## Transverse speed of sound, volume per atom and minimum optical phonon frequency for a set of crystals that contain gallium

For 14 crystals that contain gallium, the transverse speed of sound, volume per atom and minimum optical phonon frequency were calculated with PBEsol, using VASP 6.6.1, and the results are collected in the following table.

| crystal | structure | transverse speed of sound (km/s) | volume per atom (Å³) | min. optical phonon at Γ (cm⁻¹) |
|---|---|---|---|---|
| GaInO2 | R-3m | 3.244 | 12.7 | 59.7 |
| GaIn2As2P | Cm | 2.507 | 25.3 | 56.2 |
| GaIn3P4 | Amm2 | 2.771 | 24.0 | 51.4 |
| Ga2Pt | antifluorite | 1.460 | 17.3 | 166.3 |
| MnCr3AlGa | P4mm | 4.076 | 11.9 | 148.8 |
| AlGa4As5 | I-4 | 2.919 | 22.8 | 86.8 |
| AlGa2SbAs2 | Pmn2_1 | 2.761 | 24.6 | 44.5 |
| AlGa3PN3 | P3m1 | 4.016 | 13.0 | 68.1 |
| TaNbGa2O8 | P2 | 3.456 | 10.6 | 126.0 |
| AlGaS5 | I-4 | 3.049 | 20.0 | 110.5 |
| AlGaB2N4 | Cm | 6.128 | 8.3 | 188.5 |
| Al2Ga2InP5 | I-4m2 | 3.520 | 21.2 | 64.4 |
| GaBN2 | R3m | 5.052 | 8.6 | 260.0 |
| Ga4InN5 | I-4 | 3.808 | 12.1 | 156.0 |

The transverse speed of sound is highest for AlGaB2N4, at 6.128 km/s, and lowest for Ga2Pt, at 1.460 km/s. The table shows a broad inverse tendency: where the transverse speed of sound is higher, the volume per atom is usually smaller. GaIn3P4 departs from this tendency. Its transverse speed of sound is higher than that of Ga2Pt (2.771 km/s against 1.460 km/s), yet its volume per atom is larger (24.0 Å³ against 17.3 Å³). The mean transverse speed of sound is 4.751 km/s among the 4 crystals that contain nitrogen and 2.976 km/s among those that do not.

These calculations leave open whether each crystal can be prepared. Some of the structures considered are known only on paper.